### Crystals of space group C2/m that contain germanium compared by mean nearest-neighbour distance, formation energy, minimum optical phonon frequency and maximum zone-centre phonon frequency without LO shift

Below are mean nearest-neighbour distance, formation energy, minimum optical phonon frequency and maximum zone-centre phonon frequency without LO shift for 6 crystals of space group C2/m that contain germanium. All numbers come from PET-MAD-S 1.6 calculations run in UPET.

\begin{tabular}{lrrrr}
\hline
crystal & mean nearest-neighbour distance (Å) & formation energy (eV/atom) & min. optical phonon at Γ (cm⁻¹) & max. phonon at Γ, no LO shift (cm⁻¹) \\
\hline
Ge3SnSe4 & 2.76 & -0.202 & -86 & 173.3 \\
Ge3SnS4 & 2.60 & -0.234 & -102 & 229.1 \\
SiGe3 & 2.41 & 0.020 & 68 & 462.3 \\
Ge3SnTe4 & 2.97 & -0.073 & -82 & 151.6 \\
Zr8Si7Ge & 2.70 & -0.589 & -117 & 371.3 \\
GeSn5Se6 & 2.92 & -0.364 & -79 & 145.3 \\
\hline
\end{tabular}

Between Zr8Si7Ge (-117 cm⁻¹) and SiGe3 (68 cm⁻¹) lies the whole spread of minimum optical phonon frequency in this table. In general, minimum optical phonon frequency and formation energy go up together here, with a few departures. Not every pair fits. GeSn5Se6 has -79 cm⁻¹ for the minimum optical phonon frequency and Ge3SnSe4 has -86 cm⁻¹, but the formation energy of GeSn5Se6 (-0.364 eV/atom) is lower than that of Ge3SnSe4 (-0.202 eV/atom). The minimum optical phonon frequency climbs steadily down the group in Ge3SnS4 -102 cm⁻¹, Ge3SnSe4 -86 cm⁻¹, Ge3SnTe4 -82 cm⁻¹. Phonon table: frequencies listed as negative are imaginary. An imaginary frequency shows that this form of the structure is not stable.